The densities of states at the Fermi level in this table were calculated for 6 crystals that contain oxygen with PBEsol. The calculations were run in CP2K. The crystal structures had been relaxed with PBE before these calculations. The mean atomic mass is taken from the formula of each crystal, not from the calculations.

| crystal | mean atomic mass (u) | DOS at the Fermi level (states/eV per atom) |
|---|---|---|
| VO2 (rutile) | 27.65 | 0.486 |
| VO2 (fluorite) | 27.65 | 0.626 |
| VO2 (P3_121) | 27.65 | 0.344 |
| ZnGeO3 (Cm) | 37.20 | 0.026 |
| VWO5 (I4mm) | 44.97 | 0.317 |
| ZnSnO3 (Cm) | 46.42 | 0.041 |

Crystals with a higher mean atomic mass mostly have a lower density of states at the Fermi level. VWO5 goes against this trend. Its mean atomic mass is higher than that of ZnGeO3, 44.97 u against 37.20 u. Yet its density of states at the Fermi level is higher, 0.317 states/eV per atom against 0.026 states/eV per atom.